Table of electron affinity and band gap for films that contain nitrogen

For 8 films that contain nitrogen, the table gives the electron affinity and band gap as calculated with HSE06@PBE in GPAW 26.7.0. We take the structures from an earlier relaxation with PBE.

| crystal | crystal structure | film | electron affinity (eV) | band gap (eV) |
|---|---|---|---|---|
| TaNO(001) | P2_1/c | 5.2 Å | 4.0 | 3.072 |
| Ga3AlN4(010) | Cm | 4.8 Å | 3.8 | 2.552 |
| Al3B3AsN5(11-20) | – | 9 Å, As at the surface | 3.4 | 2.537 |
| MgGeN2(100) | Pna2_1 | 8.3 Å | 3.3 | 2.454 |
| YN(001) | rock salt | 4.9 Å | 1.9 | 1.809 |
| AlGaInN3(11-20) | P3m1 | 4.9 Å | 4.3 | 1.684 |
| Al2GaInN4(100) | I-4 | 9.2 Å | 4.1 | 1.366 |
| Ca2NF(11-20) | R-3m | 5.3 Å | 2.2 | 1.233 |

In this table, electron affinity and band gap show no clear relation.